## Band gaps of crystals that contain selenium

For 11 crystals that contain selenium, the band gaps given here were computed with PBE, using GPAW. The geometries are taken from an earlier relaxation carried out with PBEsol. The column of mean atomic masses is derived from the formulas and is independent of the calculations.

| crystal | band gap (eV) | mean atomic mass (u) |
|---|---|---|
| Mg3TeSeS (P3m1) | 1.493 | 52 |
| AlGaIn2SeS3 (Pm) | 1.220 | 63 |
| Se2C (Ima2) | 1.123 | 57 |
| ZnCdSeS (Pmm2) | 1.019 | 72 |
| Zn3PbTe2Se2 (Cm) | 0.832 | 102 |
| ZrTiSe4 (P2_1/m) | 0.226 | 76 |
| CdSe (rock salt) | 0.000 | 96 |
| NiSe2 (Pa-3) | 0.000 | 72 |
| Au2HgSnSe4 (I-42m) | 0.000 | 129 |
| Cd3TeSeS (I4mm) | 0.000 | 96 |
| CuSe (P6_3/mmc) | 0.000 | 71 |

The mean atomic mass and the band gap largely move against each other, and a smaller band gap is found mostly among the crystals whose mean atomic mass is higher. Among the crystals that break the pattern are Zn3PbTe2Se2 and NiSe2, where a higher mean atomic mass for Zn3PbTe2Se2 (102 u against 72 u) goes with a larger band gap (0.832 eV against 0.000 eV).

As is usual for PBE, the calculated band gaps are expected to be smaller than measured ones. Calculations of this kind do not show whether all of these crystals can actually be made, and some of them exist only on paper.